## Table of minimum direct gap, ionisation energy and electron affinity for films that contain oxygen

The table listed the minimum direct gap, ionisation energy and electron affinity of 13 films that contain oxygen, calculated with PBEsol in Quantum ESPRESSO. Structural relaxation had been carried out earlier with a different method, PBE.

| crystal | crystal structure | film | minimum direct gap (eV) | ionisation energy (eV) | electron affinity (eV) |
|---|---|---|---|---|---|
| Rb2O(10-11) | R-3m | 18.2 Å | 0.367 | 1.753 | 1.4 |
| Sr2SO(11-20) | R-3m | 5.9 Å | 1.479 | 3.883 | 2.4 |
| Li2O(111) | antifluorite | 21.4 Å | 2.996 | 3.988 | 1.0 |
| Y2O3(11-20) | P-3m1 | 3.7 Å | 3.122 | 4.665 | 1.8 |
| LaOF(110) | half-Heusler | 10.2 Å | 3.896 | 4.786 | 1.1 |
| MgO(0001) | P6_3/mmc | 12.7 Å | 3.324 | 5.567 | 2.3 |
| Nb2O5(100) | C2/m | 19.4 Å | 1.956 | 5.904 | 4.5 |
| ZrO2(001) | I4_1/amd | 13.5 Å | 3.191 | 5.978 | 2.9 |
| In2O3(0001) | R-3c | 9.8 Å | 1.278 | 6.482 | 5.2 |
| Al2O3(0001) | R-3c | 6.6 Å | 4.862 | 6.969 | 2.1 |
| ZrHfTi2O8(100) | I-4m2 | 10.2 Å | 3.053 | 7.085 | 4.1 |
| ZrTiO4(100) | I-4m2 | 3.9 Å | 3.856 | 7.236 | 3.7 |
| CO2(100) | P4_12_12 | 6.1 Å | 4.974 | 9.370 | 4.5 |

No crystal in the table exceeded In2O3(0001) in electron affinity, which came to 5.2 eV, and none fell below Li2O(111), at 1.0 eV. Crystals with a higher ionisation energy tended to have a larger electron affinity as well. Compared with Sr2SO(11-20), LaOF(110) had a higher ionisation energy, 4.786 eV against 3.883 eV, but a smaller electron affinity, 1.1 eV against 2.4 eV, contrary to the tendency.